Calculated band gaps for crystals of space group P4/nmm that contain arsenic

Calculated values of the band gaps for 9 crystals of space group P4/nmm that contain arsenic are collected in the table. The calculations used LDA in FLEUR MaX-R8.1. The crystal structures were relaxed beforehand with PBEsol, a different method from the one used for these values. The mean atomic mass is not a result of the calculations. It follows directly from the formula.

| crystal | mean atomic mass (u) | band gap (eV) |
|---|---|---|
| TaSiAs | 95 | 0.00 |
| BaCdAsF | 86 | 0.83 |
| In2AsF | 81 | 0.00 |
| BaZnAsF | 74 | 0.15 |
| NbSiAs | 65 | 0.00 |
| SrZnAsF | 62 | 0.61 |
| CaZnAsF | 50 | 1.01 |
| NaMgAs | 41 | 0.90 |
| LiBeAs | 30 | 0.96 |

On the whole, the mean atomic mass is lower where the band gap is larger. BaCdAsF goes against this tendency. Its band gap is larger than that of NbSiAs (0.83 eV against 0.00 eV), yet its mean atomic mass, 86 u, is higher than the 65 u of NbSiAs. The series CaZnAsF 1.01 eV, SrZnAsF 0.61 eV, BaZnAsF 0.15 eV replaces one element by the next in its group, and each step lowers the band gap.